## Films that contain cobalt: work function, surface energy and density of states near the Fermi level

This entry covers 10 films that contain cobalt. Their work function, surface energy and density of states near the Fermi level come from PBE calculations run in Quantum ESPRESSO 7.5.

| crystal | crystal structure | film | work function (eV) | surface energy (J/m²) | DOS within 0.2 eV of the Fermi level (states/eV per atom) |
|---|---|---|---|---|---|
| CoPtW2P2(100) | Pmn2_1 | 5.9 Å | 4.953 | 1.8 | 0.853 |
| Ta2NbCo9(0001) | P-3m1 | 6.3 Å | 4.936 | 2.8 | 1.747 |
| Co2Cu(110) | I4/mmm | 3.6 Å | 4.737 | 2.1 | 1.352 |
| CoSi2(11-20) | CdI2 type | 4.2 Å | 4.634 | 1.4 | 0.981 |
| MnAlCoCu(110) | P4mm | 4.2 Å | 4.588 | 1.6 | 0.711 |
| CoGe2(10-10) | CdI2 type | 7.9 Å | 4.462 | 0.7 | 0.714 |
| CoNiSi2(010) | Pmc2_1 | 5.8 Å | 4.282 | 2.9 | 0.772 |
| AlCoAg(100) | I4mm | 4.4 Å | 4.051 | 1.7 | 1.595 |
| FeCoB(010) | Ima2 | 5.0 Å | 3.860 | 3.1 | 0.847 |
| Zr2CoP(010) | P2_1/m | 7.3 Å | 3.540 | 1.9 | 0.896 |

The work function and the density of states near the Fermi level vary largely independently of each other across the table. Of all the crystals listed, CoPtW2P2(100) comes out with the largest work function (4.953 eV), while Zr2CoP(010) has the smallest (3.540 eV). With a work function of 4.953 eV, CoPtW2P2(100) is very close to Ta2NbCo9(0001) at 4.936 eV. In density of states near the Fermi level, however, the two are well apart, at 0.853 states/eV per atom and 1.747 states/eV per atom.